**Elastic constant C12 and elastic constant C33 of crystals that contain germanium, calculated values**

The table lists 19 crystals that contain germanium. For each, the elastic constant C12 and elastic constant C33 come from SevenNet-l3i5 calculations run in SevenNet 0.13.0.

```
crystal,structure,C12 (GPa),C33 (GPa)
NiRuGe4,R-3m,130.2,172
VWSi3Ge,P4mm,232.0,476
ZnIn2GeO6,R-3,129.6,190
Ni3PtSi2Ge2,P4mm,143.8,305
Si14GeSn,P-4m2,43.1,128
Mg2GeSnSe6,R3,50.1,72
HfNi2PdGe2,P4mm,132.3,245
Ni4PtGe,P-6m2,203.5,302
ZrZn2GeO6,R3,151.9,230
Ni2Pt2SiGe,P3m1,177.4,149
CoNiRuGe6,P3m1,112.9,150
Pd8SiGe3,P-6m2,206.2,169
HfZn2GeO6,R3,154.6,258
VCd2Ge,P4/mmm,65.2,81
Ge4Sn5Pb,R3m,35.1,65
Co2Ni2SiGe,P3m1,236.3,321
Zr6NiGe2,P-62m,108.0,139
Si3Ge2Sn,P3m1,47.9,113
MoSiGe,I4mm,211.2,418
```

On the whole, the elastic constant C33 is higher where the elastic constant C12 is higher. Not every pair follows the tendency. Pd8SiGe3 has a higher elastic constant C12 than Ni3PtSi2Ge2 (206.2 GPa against 143.8 GPa), yet its elastic constant C33 of 169 GPa is lower than the 305 GPa of Ni3PtSi2Ge2. For the 4 crystals that contain tin, the elastic constant C12 averages 44.0 GPa. The remaining crystals average 159.7 GPa. The elastic constant C12 ranges from 35.1 GPa for Ge4Sn5Pb to 236.3 GPa for Co2Ni2SiGe.